Calculated band gaps of crystals of space group P-4m2 that contain arsenic

The table lists the band gaps of 6 crystals of space group P-4m2 that contain arsenic, which we calculate with r2SCAN in VASP 6.6.1. The crystal structures come from an earlier relaxation with PBEsol. Unlike the other columns, the mean atomic mass follows directly from the formula.

```json
[
  {"crystal": "Ni3Pt3As2", "mean atomic mass (u)": 113.90, "band gap (eV)": 0.0},
  {"crystal": "In2SbAs", "mean atomic mass (u)": 106.58, "band gap (eV)": 0.0},
  {"crystal": "Al2AsN", "mean atomic mass (u)": 35.72, "band gap (eV)": 0.0},
  {"crystal": "NbAsO4", "mean atomic mass (u)": 38.64, "band gap (eV)": 0.2},
  {"crystal": "AlIn5As6", "mean atomic mass (u)": 87.55, "band gap (eV)": 0.4},
  {"crystal": "Ga2AsP", "mean atomic mass (u)": 61.34, "band gap (eV)": 1.6}
]
```

We find no clear link between mean atomic mass and band gap here.